## Data brief: mean nearest-neighbour distance, surface energy, density of states near the Fermi level and work function of films with (100) faces

The table lists the mean nearest-neighbour distance, surface energy, density of states near the Fermi level and work function of 12 films with (100) faces, calculated with r2SCAN in the unnamed plane-wave code.

```
crystal          crystal structure    film  mean nearest-neighbour distance (Å)  surface energy (J/m²)  DOS within 0.2 eV of the Fermi level (states/eV per atom)  work function (eV)
RuB2(100)                     Pmmn  10.0 Å                                1.898                  2.720                                                        0.3               5.002
Ca2CuCl2O2(100)             I4/mmm   5.7 Å                                2.301                  1.026                                                        0.3               4.776
Hf2TiN3(100)                P2_1/m  10.8 Å                                2.111                  2.616                                                        0.4               3.925
ThPt2B2C(100)               I4/mmm   3.8 Å                                1.876                  1.903                                                        0.4               4.366
ThAu2Si2(100)               I4/mmm   8.6 Å                                2.609                  1.231                                                        0.5               4.374
ThOsSi3(100)                  I4mm   8.4 Å                                2.499                  1.595                                                        0.5               4.110
BaPtSi3(100)                  I4mm   4.4 Å                                2.615                  0.846                                                        0.5               3.414
Al4CoNiRu2(100)             I4/mmm  10.4 Å                                2.478                  2.264                                                        0.6               4.838
YPd2Ge2(100)                I4/mmm   6.3 Å                                2.579                  1.451                                                        0.8               4.258
Nb8Sn(100)                  I4/mmm   9.8 Å                                2.735                  2.623                                                        1.1               3.818
Ta6Nb(100)                    C2/m  15.4 Å                                2.790                  2.745                                                        1.2               4.098
Ni2PtRu3(100)                 Pmma   7.4 Å                                2.474                  2.615                                                        1.6               5.098
```

- Where the mean nearest-neighbour distance was larger, the density of states near the Fermi level was usually higher too.
- Against this, BaPtSi3(100) had a larger mean nearest-neighbour distance than Ni2PtRu3(100) (2.615 Å and 2.474 Å), while its density of states near the Fermi level was lower (0.5 states/eV per atom and 1.6 states/eV per atom).
- The mean nearest-neighbour distance hardly differed between Al4CoNiRu2(100) (2.478 Å) and Ni2PtRu3(100) (2.474 Å), while the density of states near the Fermi level did: 0.6 states/eV per atom against 1.6 states/eV per atom.